# Formation energy, density and shear modulus for a set of crystals that contain sulfur

The formation energy, density and shear modulus of 8 crystals that contain sulfur were obtained from PET-OMat-S calculations run in UPET 0.3.1, and the results are tabulated here.

| crystal | structure | formation energy (eV/atom) | density (g/cm³) | shear modulus (GPa) |
|---|---|---|---|---|
| ZrHfSiGeS2 | Pmm2 | -1.1429 | 6.96 | 84.3 |
| CdSnTeS | P4/mmm | -0.2772 | 5.95 | 23.1 |
| CdSnS2 | Pmmm | -0.4541 | 5.34 | 23.8 |
| Cu5SeS4 | R3m | -0.1705 | 4.79 | 13.3 |
| Zn2SeS | Cm | -0.7532 | 4.59 | 30.4 |
| ZnIn2S4 | Aem2 | -0.6323 | 4.02 | 18.7 |
| CaCdSeS | Pmm2 | -1.2106 | 3.56 | 8.4 |
| CaAl2S4 | spinel | -1.2559 | 2.48 | 10.2 |

In most cases, a higher density went with a higher shear modulus. The tendency did not hold for CdSnTeS and Zn2SeS. CdSnTeS had a density of 5.95 g/cm³ and a shear modulus of 23.1 GPa, while Zn2SeS had 4.59 g/cm³ and 30.4 GPa, so the higher density came with the lower shear modulus.